Refractive index and birefringence of crystals that contain hafnium

Recorded below are the refractive index and birefringence of 13 crystals that contain hafnium. Every value was calculated with r2SCAN+D3(BJ)-ATM using the unnamed code.

| crystal | long-wavelength refractive index | birefringence, extraordinary less ordinary index |
|---|---|---|
| HfTiO4 (I-4m2) | 2.22 | -0.123 |
| HfZnO3 (R-3) | 2.08 | -0.122 |
| HfZn2SnO6 (R3) | 2.07 | -0.107 |
| HfZn2SiO6 (R3) | 2.03 | -0.032 |
| ZrHfO4 (I-4m2) | 2.00 | -0.028 |
| HfGeO4 (F-43m) | 1.49 | 0.000 |
| HfSnO4 (F-43m) | 1.48 | 0.000 |
| Sr2HfSiO6 (Fm-3m) | 1.98 | 0.000 |
| Sr2HfSnO6 (Fm-3m) | 1.97 | 0.000 |
| Ba2HfTiO6 (Fm-3m) | 2.24 | 0.000 |
| Sr2HfGeO6 (Fm-3m) | 2.00 | 0.000 |
| Hf2SiSnO8 (I-4m2) | 2.00 | 0.106 |
| HfTiO4 (I4_1md) | 2.36 | 0.153 |

The highest birefringence belongs to HfTiO4 (I4_1md) (0.153) and the lowest to HfTiO4 (I-4m2) (-0.123). Ordering the crystals by birefringence does not bring the refractive index into any recognisable order. A mean birefringence of -0.087 is found for the 3 crystals that contain zinc, and of 0.011 for the rest.